### Computed volume per atom, density, minimum optical phonon frequency and maximum zone-centre phonon frequency without LO shift of crystals of space group P4mm

The table below lists the volume per atom, density, minimum optical phonon frequency and maximum zone-centre phonon frequency without LO shift of 16 crystals of space group P4mm. All values were calculated with PET-MAD-S 1.6 in UPET.

| crystal | volume per atom (Å³) | density (g/cm³) | min. optical phonon at Γ (cm⁻¹) | max. phonon at Γ, no LO shift (cm⁻¹) |
|---|---|---|---|---|
| La2Pd3IrPb4 | 24.0 | 11.2 | −45.69 | 176.9 |
| In3Au3P2N2 | 19.3 | 8.8 | −77.81 | 543.5 |
| Na2Mg2CS | 18.2 | 2.1 | 68.95 | 522.9 |
| Zn4PtTe4Se | 24.1 | 7.2 | −53.10 | 196.8 |
| AlPd2Ir2As | 15.6 | 12.4 | 52.34 | 424.6 |
| MgV3Cu3Pd | 13.6 | 7.3 | 112.94 | 358.1 |
| Sc2AlInN4 | 11.0 | 5.4 | −181.21 | 762.4 |
| LaYPt4Sn4 | 22.2 | 11.1 | −37.47 | 216.3 |
| WMoSi2Ge2 | 14.1 | 9.4 | 133.72 | 375.7 |
| ZnSn2Pb3Te6 | 32.6 | 7.2 | −106.06 | 146.8 |
| TiAlIrRu | 14.1 | 10.9 | 128.69 | 421.9 |
| Cu2GeBiP | 19.9 | 7.3 | −27.32 | 241.3 |
| LiBiSe2 | 25.4 | 6.1 | 56.71 | 210.5 |
| Ca4InBi | 33.6 | 4.0 | 59.94 | 213.1 |
| KNbO3 | 13.1 | 4.6 | −122.25 | 603.9 |
| Na2Au2TeSe | 23.6 | 7.6 | −60.86 | 162.5 |

Within this set of crystals, minimum optical phonon frequency and density showed no clear connection. Of all the crystals in the table, AlPd2Ir2As had the highest density (12.4 g/cm³), and Na2Mg2CS had the lowest density (2.1 g/cm³).

In the table of phonon frequencies, a negative value stood for an imaginary frequency, which meant that the structure was not stable in this form.